The table below lists the effective hole mass and band gap of 11 crystals that contain phosphorus. All values were calculated with PBEsol+D3 in GPAW. The atomic positions and cell shapes were taken from earlier relaxations carried out with PBEsol.

| crystal | hole mass (mₑ) | band gap (eV) |
|---|---|---|
| Al3SbAsP (C222_1) | 0.243 | 0.987 |
| Al4Bi2SbP (I-42m) | 0.120 | 0.540 |
| Al4As3P (Amm2) | 0.254 | 1.210 |
| Ga3InP4 (P-4m2) | 0.194 | 1.337 |
| Al3GaBi2SbP (Cm) | 0.070 | 0.325 |
| Al2Ga4As3P3 (P1) | 0.194 | 1.294 |
| Al4AsP3 (Cm) | 0.315 | 1.325 |
| AlGa5As3P3 (Cm) | 0.175 | 1.088 |
| Al5GaAs3P3 (Cm) | 0.270 | 1.290 |
| Al6SbAs4P (Cm) | 0.244 | 1.157 |
| Al3InP4 (P-4m2) | 0.305 | 1.428 |

- The band gap ranges from 0.325 eV for Al3GaBi2SbP to 1.428 eV for Al3InP4.
- The table shows a tendency for the effective hole mass to increase along with the band gap, such that crystals with a larger band gap mostly have a larger effective hole mass.
- Ga3InP4 and Al4As3P do not follow the tendency. The band gap is 1.337 eV for Ga3InP4 and 1.210 eV for Al4As3P, so larger for Ga3InP4, while the effective hole mass of Ga3InP4 (0.194 mₑ) is smaller than that of Al4As3P (0.254 mₑ).
- Another exception concerns Al2Ga4As3P3, whose band gap of 1.294 eV is larger than the 1.157 eV of Al6SbAs4P, while its effective hole mass of 0.194 mₑ is nonetheless smaller than the 0.244 mₑ of Al6SbAs4P.
- Although the band gap of Ga3InP4 (1.337 eV) is close to that of Al4AsP3 (1.325 eV), the two crystals differ markedly in effective hole mass: 0.194 mₑ against 0.315 mₑ.
- Taken as a group, the 4 crystals that contain antimony reach a mean band gap of 0.752 eV. The mean for the rest of the table is 1.282 eV.